In this exercise we look at 6 point defects in crystals that contain vanadium. For each one, the maximum atomic spin moment and density of states near the Fermi level were calculated with r2SCAN+rVV10, using the unnamed code. Before these calculations, the crystal structures had been relaxed with PBE+D3(BJ).

```
crystal   crystal structure                                                                      defect  max. spin moment of an atom (μB)  DOS within 0.4 eV of the Fermi level (states/eV per atom)
VWS4                   Amm2  V-on-W antisite, −3% biaxial strain in the (10-10) plane, cell of 24 atoms                               0.8                                                        0.3
VWSe2S2                P3m1                            Se-on-S antisite (next to 3 V), cell of 24 atoms                               0.9                                                        0.2
V2TeSeS2               P3m1                                   V vacancy (next to 6 S), cell of 35 atoms                               1.0                                                        0.3
ScVSe2S2               P3m1                                  S vacancy (next to 3 Sc), cell of 23 atoms                               1.0                                                        0.3
VSeS                  P-6m2                                  Se vacancy (site 2 of 2), cell of 35 atoms                               1.6                                                        0.3
VWSeS3                 P3m1                                                  Cr-doped, cell of 24 atoms                               1.7                                                        0.2
```

The maximum atomic spin moment ranges from 0.8 μB for the V-on-W antisite in VWS4 up to 1.7 μB for Cr-doped VWSeS3. Plotting density of states near the Fermi level against maximum atomic spin moment for this table would show a scatter without a clear trend.